Poisson's ratio, density and Debye temperature across crystals that contain ruthenium

The table below lists Poisson's ratio, density and Debye temperature for 16 crystals that contain ruthenium. All values were calculated with PET-OMat-S in UPET.

| crystal | Poisson's ratio | density (g/cm³) | elastic Debye temperature (K) |
|---|---|---|---|
| TaRuCN (P3m1) | 0.4075 | 11.89 | 307.07 |
| FeRu3 (P6_3/mmc) | 0.2464 | 11.53 | 525.25 |
| PtRuSiGe (Pm) | 0.3093 | 10.88 | 357.67 |
| Co2RhRu (P3m1) | 0.2770 | 10.61 | 465.32 |
| ZrRu3 (Cu3Au type) | 0.3319 | 10.53 | 368.17 |
| Cu3Ru (Cmmm) | 0.3274 | 9.72 | 380.97 |
| Nb2CuRu (P4/mmm) | 0.3655 | 9.27 | 328.91 |
| Ti2NbRu3 (P4/mmm) | 0.3137 | 9.02 | 427.72 |
| NbAl2Ru3 (P-3m1) | 0.2937 | 8.63 | 471.36 |
| V2FeRu (P4/mmm) | 0.3376 | 8.38 | 437.36 |
| NiRuSiGe (P2_1) | 0.3165 | 8.30 | 422.01 |
| Pd2Ru2Si3Ge (Pm) | 0.2893 | 8.10 | 442.10 |
| RuMoSi (half-Heusler) | 0.3387 | 7.64 | 421.74 |
| MnRuP2 (P2_1/m) | 0.2645 | 7.25 | 551.00 |
| IrRuW2O10 (Cm) | 0.3002 | 7.21 | 482.95 |
| Ti3Al3Ru2 (Pmm2) | 0.3359 | 5.87 | 405.60 |

Debye temperature and Poisson's ratio mostly move in opposite directions. Where the Debye temperature is higher, the Poisson's ratio is usually lower. Against this, V2FeRu has a higher Debye temperature than PtRuSiGe (437.36 K against 357.67 K). Its Poisson's ratio, 0.3376, is higher than that of PtRuSiGe, 0.3093. For Debye temperature, MnRuP2 is at the top with 551.00 K. TaRuCN is at the bottom with 307.07 K.